**Calculated maximum atomic spin moment and gap between filled and empty levels for point defects in crystals that contain oxygen**

The table lists the maximum atomic spin moment and gap between filled and empty levels of 7 point defects in crystals that contain oxygen, all calculated with PBEsol in the unnamed plane-wave code.

| crystal | crystal structure | defect | max. spin moment of an atom (μB) | gap between filled and empty levels (eV) |
|---|---|---|---|---|
| NaHO | P2_1/m | F interstitial, cell of 25 atoms | 0.07 | 0.00 |
| GaInO3 | R3 | 12.5% Zn | 0.09 | 0.00 |
| BiSb3Br4O4 | – | Sn-doped, sheet, cell of 24 atoms | 0.15 | 0.15 |
| CaCO3 | R-3c | Cl-doped, cell of 40 atoms | 0.20 | 1.19 |
| YScSiO5 | C2 | middle pair of F dopants, cell of 32 atoms | 0.35 | 0.00 |
| SnO2 | rutile | 6.25% P | 0.46 | 0.00 |
| LaAlO3 | R-3c | Co-doped, cell of 40 atoms | 2.90 | 0.06 |

The largest maximum atomic spin moment belongs to Co-doped LaAlO3 (2.90 μB) and the smallest to the F interstitial in NaHO (0.07 μB). Between maximum atomic spin moment and gap between filled and empty levels the table reveals no consistent trend.